Ionisation energy and electron affinity of films that contain oxygen

For 13 films that contain oxygen, ionisation energy and electron affinity as calculated with HSE06@PBE using GPAW 26.7.0. The structures used had been relaxed with PBE.

\begin{tabular}{lrrrr}
\hline
crystal & crystal structure & film & ionisation energy (eV) & electron affinity (eV) \\
\hline
MgZn3CdHgO6(10-10) & – & 10 Å, Hg at the surface & 7.3 & 4.72 \\
GeO2(001) & Pa-3 & 7.1 Å & 9.3 & 6.20 \\
MgZnO2(001) & I4\_1/amd & 8.6 Å & 6.0 & 3.02 \\
KSeClO3(001) & – & 7 Å, Se at the surface & 6.4 & 4.08 \\
LiInO2(001) & I4\_1/amd & 7.1 Å & 6.6 & 4.25 \\
CaO(110) & rock salt & 8.6 Å & 4.8 & 1.36 \\
BaSr2CaO4(11-20) & – & 8 Å, Ca at the surface & 4.6 & 1.30 \\
LiSiNO(100) & Pca2\_1 & 7.9 Å & 7.0 & 2.04 \\
NaYO2(11-20) & R-3m & 5.1 Å & 5.1 & 1.74 \\
AlGaO3(100) & C2/m & 5.9 Å & 8.2 & 3.48 \\
TaNbO5(010) & P2\_1/m & 9.6 Å & 7.4 & 3.36 \\
ZnP2O6(001) & C2/c & 9.5 Å & 8.7 & 4.34 \\
TeO2(010) & P2\_12\_12\_1 & 7.7 Å & 6.8 & 2.49 \\
\hline
\end{tabular}

Electron affinity ranges from 1.30 eV for BaSr2CaO4(11-20) to 6.20 eV for GeO2(001). On the whole, the higher the ionisation energy, the larger the electron affinity. An exception is LiSiNO(100): its ionisation energy is higher than that of KSeClO3(001) (7.0 eV against 6.4 eV), yet its electron affinity is smaller (2.04 eV against 4.08 eV).